### Formation energy, mean nearest-neighbour distance, effective electron mass and effective hole mass of crystals that contain silicon

The table lists formation energy, mean nearest-neighbour distance, effective electron mass and effective hole mass for 11 crystals that contain silicon, calculated with r2SCAN in VASP 6.6.1.

```
crystal	formation energy (eV/atom)	mean nearest-neighbour distance (Å)	electron mass (mₑ)	hole mass (mₑ)
Si2GePbO8 (P3)	-2.06	1.6587	0.87	3.03
Sr3SiS (Imma)	-1.13	2.9514	0.25	1.30
Be2SiSnSbAs3 (P1)	-0.17	2.3443	0.28	0.18
SiGe2SnO8 (C2/c)	-2.07	1.8411	0.28	1.35
SiS2 (P6_222)	-0.48	2.1362	0.34	0.96
CuSi2SnO6 (C2/c)	-2.19	1.7036	3.60	1.50
Ca3SiS (Imma)	-1.14	2.7778	0.69	0.78
SiGeSn2O8 (Imm2)	-2.05	1.8580	0.27	1.39
ZrSi4Ge2SnO16 (Cm)	-2.50	1.8307	0.49	1.53
TiSiO4 (P-3m1)	-3.06	1.6864	1.28	1.16
Be2SiGeAs4 (I-4)	-0.27	2.2918	0.31	0.22
```

Formation energy ranges from -3.06 eV/atom for TiSiO4 to -0.17 eV/atom for Be2SiSnSbAs3. On the whole, mean nearest-neighbour distance follows formation energy. Entries with a higher formation energy mostly show a larger mean nearest-neighbour distance. Si2GePbO8 and ZrSi4Ge2SnO16 deviate from this tendency. Si2GePbO8 has the higher formation energy of the two (-2.06 eV/atom against -2.50 eV/atom), yet its mean nearest-neighbour distance is smaller than that of ZrSi4Ge2SnO16 (1.6587 Å against 1.8307 Å). Be2SiSnSbAs3 and Sr3SiS also run counter to the tendency. Of the two, Be2SiSnSbAs3 has the higher formation energy (-0.17 eV/atom versus -1.13 eV/atom), while its mean nearest-neighbour distance is smaller (2.3443 Å versus 2.9514 Å). Splitting the table into the 6 crystals that contain oxygen and the remainder gives mean formation energies of -2.32 eV/atom and -0.64 eV/atom, respectively.